**Crystals of space group F-43m: computed mean nearest-neighbour distance, maximum zone-centre phonon frequency without LO shift and minimum optical phonon frequency**

Below are 12 crystals of space group F-43m with their mean nearest-neighbour distance, maximum zone-centre phonon frequency without LO shift and minimum optical phonon frequency. The values were calculated with PET-MAD-S 1.6, using UPET 0.3.1.

```
crystal   mean nearest-neighbour distance (Å)  max. phonon at Γ, no LO shift (cm⁻¹)  min. optical phonon at Γ (cm⁻¹)
Li2InPd                                 2.752                                   377                              137
Li2PdSb                                 2.745                                   361                              131
Na2CdGe                                 3.021                                   194                              109
Cu2AgSb                                 2.786                                   125                               44
In5AuS8                                 2.516                                   361                               38
MgZrTlIr                                2.889                                   259                              108
CaHfZnIr                                2.901                                   256                               75
KGaIn2                                  3.267                                   172                               73
HfTiAl4                                 2.738                                   531                              160
TiAgPdSi                                2.693                                   245                              149
CaLiTl2                                 3.204                                   239                               74
CaHfMoO6                                2.013                                   958                             -181
```

KGaIn2 has the largest mean nearest-neighbour distance in the table (3.267 Å). The smallest mean nearest-neighbour distance belongs to CaHfMoO6 (2.013 Å). There is a tendency for the mean nearest-neighbour distance to be smaller in crystals whose maximum zone-centre phonon frequency without LO shift is higher. Li2InPd and TiAgPdSi go against this. The maximum zone-centre phonon frequency without LO shift of Li2InPd is higher (377 cm⁻¹ against 245 cm⁻¹), but its mean nearest-neighbour distance is larger (2.752 Å against 2.693 Å). CaLiTl2 is another exception. Its maximum zone-centre phonon frequency without LO shift is higher than that of Cu2AgSb (239 cm⁻¹ against 125 cm⁻¹), yet its mean nearest-neighbour distance is larger (3.204 Å against 2.786 Å). One point on the phonon frequencies: the negative values are imaginary frequencies, which means this form of the structure is not stable.